Point defects in crystals that contain gallium and their distance to the site's neighbours, maximum gap near the Fermi level and change in volume per atom

The table below holds 7 point defects in crystals that contain gallium. Its columns give the distance to the site's neighbours, maximum gap near the Fermi level and change in volume per atom. The values come from calculations with PBEsol in the unnamed code.

```json
[
  {"crystal": "AlGaCu2S4", "crystal structure": "I-42m", "defect": "As-doped, cell of 32 atoms", "mean distance to neighbours (Å)": 2.3580, "max. gap near the Fermi level (eV)": 0.57, "change in volume (%)": 1.1},
  {"crystal": "AlGaO3", "crystal structure": "R32", "defect": "4.17% F", "mean distance to neighbours (Å)": 2.0910, "max. gap near the Fermi level (eV)": 3.58, "change in volume (%)": 2.2},
  {"crystal": "AlGa3In4N8", "crystal structure": "Cm", "defect": "Cd-doped, cell of 32 atoms", "mean distance to neighbours (Å)": 2.2081, "max. gap near the Fermi level (eV)": 0.54, "change in volume (%)": 0.0},
  {"crystal": "Sc2Ga5InN8", "crystal structure": "P-42m", "defect": "Zn-doped, cell of 32 atoms", "mean distance to neighbours (Å)": 2.0209, "max. gap near the Fermi level (eV)": 1.59, "change in volume (%)": -1.2},
  {"crystal": "Al2Ga4P5N", "crystal structure": "C2", "defect": "Zn-doped, cell of 36 atoms", "mean distance to neighbours (Å)": 2.0434, "max. gap near the Fermi level (eV)": 0.73, "change in volume (%)": -0.1},
  {"crystal": "AlGa2Sb3", "crystal structure": "C222_1", "defect": "25% Mg", "mean distance to neighbours (Å)": 2.7633, "max. gap near the Fermi level (eV)": 0.34, "change in volume (%)": 2.4},
  {"crystal": "GaAs", "crystal structure": "wurtzite", "defect": "Hg-doped, cell of 36 atoms", "mean distance to neighbours (Å)": 2.5733, "max. gap near the Fermi level (eV)": 0.21, "change in volume (%)": 1.0}
]
```

Crystals with a larger distance to the site's neighbours mostly have a smaller maximum gap near the Fermi level. This is a tendency, not a strict rule. One exception is As-doped AlGaCu2S4 against Cd-doped AlGa3In4N8. As-doped AlGaCu2S4 has the larger distance to the site's neighbours (2.3580 Å against 2.2081 Å). Yet its maximum gap near the Fermi level is larger: 0.57 eV against 0.54 eV.